## Computed volume per atom and formation energy for a set of crystals that contain caesium

We calculated the volume per atom and formation energy of 16 crystals that contain caesium at the PET-MAD-S 1.6 level with UPET. The values are listed in the table below. The mean atomic mass requires no calculation, being determined by the composition of each crystal.

\begin{tabular}{lrrrr}
\hline
crystal & structure & volume per atom (Å³) & formation energy (eV/atom) & mean atomic mass (u) \\
\hline
CsAlH4 & Pnma & 19.55 & -0.271 & 27.32 \\
Cs2NaAgF6 & Fm-3m & 17.40 & -2.330 & 51.07 \\
CsSrF3 & cubic perovskite & 21.61 & -3.707 & 55.50 \\
CsRb3F4 & Pm-3m & 23.65 & -2.878 & 58.16 \\
CsRbF2 & R-3m & 24.64 & -2.884 & 64.09 \\
Cs2AgF4 & I4/mmm & 20.71 & -2.318 & 64.24 \\
CsGeBr3 & cubic perovskite & 34.03 & -1.346 & 89.05 \\
Cs2HfS3 & P2\_1/m & 29.46 & -1.703 & 90.08 \\
CsGeI2F & P4/mmm & 33.21 & -1.485 & 95.67 \\
Cs3RbI2Br2 & R-3m & 51.39 & -2.000 & 112.23 \\
Cs4SnPI3 & P-6m2 & 57.15 & -1.197 & 118.00 \\
CsTlICl & P4mm & 45.91 & -1.550 & 124.91 \\
CsPbIBr2 & Pmn2\_1 & 41.24 & -1.528 & 125.36 \\
Cs2TiWI6 & P-3m1 & 37.19 & -0.918 & 125.89 \\
Cs4SnPb3I12 & Im-3m & 50.44 & -1.290 & 139.74 \\
CsPbI3 & Pnma & 46.10 & -1.363 & 144.16 \\
\hline
\end{tabular}

On the whole, the mean atomic mass tends to be higher where the volume per atom is larger. A comparison of Cs3RbI2Br2 and Cs2TiWI6 runs against this tendency. Cs3RbI2Br2 has the larger volume per atom of the two (51.39 Å³ against 37.19 Å³), while its mean atomic mass (112.23 u) is lower than that of Cs2TiWI6 (125.89 u).

The same departure from the trend is seen for Cs4SnPI3 and CsPbI3: the volume per atom is larger for Cs4SnPI3 (57.15 Å³) than for CsPbI3 (46.10 Å³), but the mean atomic mass of Cs4SnPI3 (118.00 u) is lower than that of CsPbI3 (144.16 u). A mean volume per atom of 45.33 Å³ is found for the 8 crystals that contain iodine, and a mean of 23.88 Å³ for all others.